Effective electron mass and effective hole mass in a set of crystals of space group P3m1

The effective electron mass and effective hole mass shown here for 8 crystals of space group P3m1 were obtained by calculation, with PBEsol as the method and GPAW as the program. The crystal structures were relaxed beforehand with PBE.

| crystal | electron mass (mₑ) | hole mass (mₑ) |
|---|---|---|
| ZrHfTiO6 | 1.847 | 0.70 |
| Rb3BiSbCl9 | 0.971 | 1.15 |
| Si5SnC6 | 0.450 | 0.61 |
| Si5GeC6 | 0.434 | 0.60 |
| Mg6TeSe2S3 | 0.218 | 0.47 |
| CsAu3AsCl | 0.185 | 0.32 |
| Al5GaSb6 | 0.058 | 0.12 |
| AlIn2AsP2 | 0.048 | 0.11 |

There is a tendency here: where the effective electron mass is larger, the effective hole mass is mostly larger as well. ZrHfTiO6 does not fit this tendency: its effective electron mass is larger than that of Rb3BiSbCl9 (1.847 mₑ against 0.971 mₑ), yet its effective hole mass is smaller (0.70 mₑ against 1.15 mₑ). No crystal in the table exceeds ZrHfTiO6 in effective electron mass, which reaches 1.847 mₑ there, and none falls below AlIn2AsP2, at 0.048 mₑ.